What follows is a table of band gap and maximum zone-centre phonon frequency without LO shift for 6 crystals that contain fluorine, computed with GPAW 26.7.0 at the PBEsol level. Unlike the other columns, the mean atomic mass is not calculated in these runs. It is derived from the formula alone.

```
crystal,structure,mean atomic mass (u),band gap (eV),"max. phonon at Γ, no LO shift (cm⁻¹)"
HfSnN2F2,P-4m2,60.5,1.570,604
ZnCdH2F2,Cmmm,36.3,0.724,1461
CsHfF3,cubic perovskite,73.7,0.000,370
K2CaF4,I4/mmm,27.8,5.964,453
ZnCdF4,Cmmm,42.3,2.858,485
Na2ScInF6,Fm-3m,32.0,2.413,518
```

Among the crystals listed, the largest band gap belongs to K2CaF4 (5.964 eV) and the smallest band gap to CsHfF3 (0.000 eV). A larger band gap mostly goes together with a lower mean atomic mass in this set, with some exceptions. Set against ZnCdH2F2, HfSnN2F2 breaks the pattern: with 1.570 eV its band gap is larger than the 0.724 eV of ZnCdH2F2, but with 60.5 u its mean atomic mass is higher than the 36.3 u of ZnCdH2F2.

With PBEsol, calculated band gaps tend to come out smaller than the measured values. These results do not establish that all of the crystals can be made. Some of them exist only on paper.